# Computed values for crystals of space group R3m: band gaps

The table below gives the band gaps of 15 crystals of space group R3m, calculated with r2SCAN+D3(BJ) in GPAW 26.7.0. The geometries were taken from an earlier relaxation with PBE. Mean atomic masses are taken from the formulae and do not come from the calculations. It should be borne in mind that calculations such as these do not establish whether the crystals can be made. Several exist only on paper.

| crystal | band gap (eV) | mean atomic mass (u) |
|---|---|---|
| MgZnO2 | 2.1 | 30.42 |
| Ga2SbAs | 0.0 | 84.03 |
| AlGaAsN | 0.0 | 46.41 |
| AlBSbAs | 1.0 | 58.62 |
| GaBP2 | 0.7 | 35.62 |
| AlGaSbN | 0.0 | 58.12 |
| AlInSbAs | 0.3 | 84.62 |
| InCuSe2 | 0.0 | 84.08 |
| ZnCdTe2 | 1.1 | 108.25 |
| LiGaSe2 | 0.3 | 58.65 |
| Al2SbAs | 0.8 | 62.66 |
| In2SbAs | 0.0 | 106.58 |
| AlGaPN | 0.0 | 35.42 |
| Al2CS | 1.3 | 24.51 |
| GaBSbAs | 0.9 | 69.30 |

Within this set of crystals, the band gap cannot be read off from the mean atomic mass. Of the crystals listed, 3 contain nitrogen. Their mean band gap is 0.0 eV, compared with 0.7 eV for the others. ZnCdTe2 and In2SbAs have nearly the same mean atomic mass (108.25 u and 106.58 u) but clearly different band gaps (1.1 eV and 0.0 eV).